**A table of effective hole mass, minimum direct gap and effective electron mass for crystals that contain selenium**

Below are 11 crystals that contain selenium. For each one the table gives the effective hole mass, minimum direct gap and effective electron mass, as calculated with mBJ in VASP 6.6.1. The structures used here had been relaxed beforehand with a different method, PBEsol.

| crystal | structure | hole mass (mₑ) | minimum direct gap (eV) | electron mass (mₑ) |
|---|---|---|---|---|
| Mg2Zn3SeS4 | R3m | 0.57 | 3.30 | 0.3 |
| Zn2Cd3Se2S3 | R3m | 0.48 | 2.63 | 0.2 |
| ZnSe | R3m | 0.43 | 2.89 | 0.2 |
| Mg4Te2SeS | P3m1 | 0.66 | 2.90 | 0.3 |
| Tl2SnSe3 | P-1 | 0.40 | 1.11 | 0.4 |
| PbSe2O5 | P2_1/c | 1.60 | 3.92 | 1.6 |
| Cd5Se2S3 | R3m | 0.50 | 2.12 | 0.2 |
| Y2TeSe2 | I-4m2 | 1.15 | 1.19 | 0.3 |
| Sc2SeO2 | I4/mmm | 0.55 | 2.90 | 8.0 |
| Cd2SeSO8 | Amm2 | 1.96 | 5.31 | 0.6 |
| Zn4CdSeS4 | R3m | 0.56 | 2.97 | 0.3 |

On the whole, effective hole mass and minimum direct gap go together here: where the effective hole mass is larger, the minimum direct gap is usually larger too. Exceptions exist. For Y2TeSe2, the effective hole mass is 1.15 mₑ and the minimum direct gap 1.19 eV, for Sc2SeO2 they are 0.55 mₑ and 2.90 eV, so the effective hole mass of Y2TeSe2 is larger while its minimum direct gap is smaller.